This table summarises the band gaps of 12 crystals of two elements. The values are not measured but were calculated with BLYP+D3(BJ) in VASP. It should be kept in mind that the mean atomic mass is determined by the formula, not by the calculations.

```
crystal    structure  band gap (eV)  mean atomic mass (u)
KI         CsCl type           3.57                  83.0
BP       zinc blende           1.51                  20.9
NbP           I4_1md           0.03                  61.9
CuI      zinc blende           1.35                  95.2
KBr        rock salt           4.59                  59.5
MgSe       rock salt           1.93                  51.6
GaN      zinc blende           1.68                  41.9
MgS        rock salt           3.08                  28.2
SrO        rock salt           3.40                  51.8
YN       zinc blende           2.39                  51.5
HfO2          P2_1/c           4.06                  70.2
BeS      zinc blende           3.34                  20.5
```

KBr stands at the upper end of the range, with a band gap of 4.59 eV, and NbP at the lower end, with 0.03 eV. In these data, knowledge of the band gap gives little indication of the mean atomic mass.